The table lists density and mean nearest-neighbour distance for 15 crystals of space group C2, calculated with PET-OMat-S in UPET 0.3.1. The mean atomic mass is derived from the formula alone.

```
crystal       mean atomic mass (u)  density (g/cm³)  mean nearest-neighbour distance (Å)
Na6TeSCl2                    36.85              2.1                                 2.74
Si5SnC6                      27.60              4.0                                 1.91
V2MnCdO7                     34.66              4.1                                 1.82
Al3Ga2As5                    59.50              4.2                                 2.48
K2Hg3Ge2S8                   72.11              4.3                                 2.41
Ga2Ag2SeS3                   66.29              4.8                                 2.40
Ti2FeSeS2                    49.11              5.2                                 2.46
Ga5As3N2                     60.14              5.5                                 2.15
TiVSi2Ge2                    50.04              5.7                                 2.55
Cu5Sn2Te7                   103.45              6.0                                 2.62
Li2AlInW4O16                 47.79              7.0                                 1.91
TaNb3As2P2                   83.93              8.2                                 2.56
Ag3Au2Pt                    152.10             14.6                                 2.88
CuPt                        129.31             15.4                                 2.67
Au9HgSn2                    184.23             15.8                                 2.91
```

Of all entries, Au9HgSn2 has the largest mean nearest-neighbour distance (2.91 Å) and V2MnCdO7 the smallest (1.82 Å). The mean nearest-neighbour distance is mostly larger where the mean atomic mass is higher. K2Hg3Ge2S8 and Na6TeSCl2 break the pattern. The mean atomic mass of K2Hg3Ge2S8 is higher (72.11 u against 36.85 u), but its mean nearest-neighbour distance is smaller (2.41 Å against 2.74 Å).